# Calculated mean nearest-neighbour distance and in-plane Young's modulus for sheets that contain cadmium

Using UPET with PET-MAD-S 1.6, mean nearest-neighbour distance and in-plane Young's modulus were calculated for 8 sheets that contain cadmium. The table gives the results.

| crystal | mean nearest-neighbour distance (Å) | in-plane Young's modulus (N/m) |
|---|---|---|
| ZnCdF4 | 2.0744 | 43.04 |
| CdF2 | 2.2497 | 38.13 |
| ZnCdCl4 | 2.5072 | 32.53 |
| CdCl2 | 2.6470 | 27.41 |
| ZnCdBr4 | 2.6611 | 29.90 |
| CdBr2 | 2.7904 | 26.02 |
| ZnCdI4 | 2.8863 | 25.52 |
| CdI2 | 3.0062 | 22.81 |

Sorting by in-plane Young's modulus puts the crystals roughly, but not strictly, in order of falling mean nearest-neighbour distance. Not every pair fits. ZnCdBr4 has 29.90 N/m for the in-plane Young's modulus and CdCl2 has 27.41 N/m, but the mean nearest-neighbour distance of ZnCdBr4 (2.6611 Å) is larger than that of CdCl2 (2.6470 Å).